Calculated with LDA in CP2K 2026.2, the band gap and net spin moment per atom of 7 crystals of space group R3 that contain oxygen are collected in the table below. The crystal structures had been relaxed with PBE before these calculations. The column for mean atomic mass follows from each formula and is not an output of the calculations.

```
crystal	mean atomic mass (u)	band gap (eV)	net moment per atom (μB)
AlFe2BiO6	44.36	0.6	0.0
GaFeSb2O6	46.51	0.7	0.5
Mn2BiSbO6	53.66	0.0	0.8
MnCrO3	30.99	0.0	0.2
LaFe2BiO6	55.56	0.9	0.0
ScMn2SbO6	37.26	0.7	1.0
Ti2MnCdO6	35.91	1.4	0.5
```

Across these crystals, band gap shows no clear dependence on mean atomic mass. With LDA, calculated band gaps tend to come out smaller than measured values.